The 16 crystals of two elements in the table were treated with PBEsol in the unnamed plane-wave code, and their bulk moduli are given as calculated. The mean atomic mass is independent of the calculations, being determined by the formula.

```
crystal,structure,bulk modulus (GPa),mean atomic mass (u)
SiRh,Pnma,208,65.50
YGa,Cmcm,73,79.31
CoAl,CsCl type,194,42.96
ZrN,P6_3/mmc,265,52.62
HfPt,Cmcm,188,186.79
NbN,P-6m2,337,53.46
TaO3,Pm-3m,195,57.24
WRu3,P6_3/mmc,340,121.76
Ni3Sn4,C2/m,115,92.99
LaH2,fluorite,67,46.98
NiTe2,P-3m1,63,104.63
BaAl4,I4/mmm,55,49.05
Al2Cu,P4/mmm,99,39.17
Nb3Si,Pm-3n,195,76.70
CeIn3,Pm-3m,64,121.14
LiB,Imma,35,8.88
```

Ranked by bulk modulus, the crystals show no orderly sequence in mean atomic mass. No crystal in the table exceeds WRu3 in bulk modulus, at 340 GPa, and none falls below LiB, at 35 GPa.